The electron affinity and band gap of 7 films with (110) faces are listed below. They were computed with GPAW 26.7.0, using WC. The structures used here come from an earlier relaxation with PBE.

| crystal | crystal structure | film | electron affinity (eV) | band gap (eV) |
|---|---|---|---|---|
| InSb(110) | zinc blende | 11.7 Å | 4.088 | 0.47 |
| GaP(110) | zinc blende | 5.8 Å | 4.945 | 0.49 |
| BP(110) | zinc blende | 9.6 Å | 4.920 | 0.49 |
| CdSe(110) | zinc blende | 11.0 Å | 4.549 | 1.17 |
| InAs(110) | zinc blende | 4.4 Å | 3.528 | 1.53 |
| ZnTe(110) | zinc blende | 10.9 Å | 3.614 | 1.60 |
| ZrHfO4(110) | I4_1/a | 7.2 Å | 2.421 | 3.57 |

Of all crystals in the table, ZrHfO4(110) has the largest band gap, at 3.57 eV. The smallest band gap belongs to InSb(110), at 0.47 eV. As a tendency, the band gap is smaller in crystals whose electron affinity is larger. This does not hold for every pair. The tendency fails for GaP(110) and InSb(110). Of the two, GaP(110) has the larger electron affinity, with 4.945 eV against 4.088 eV. But the band gap of GaP(110) is larger: 0.49 eV against 0.47 eV.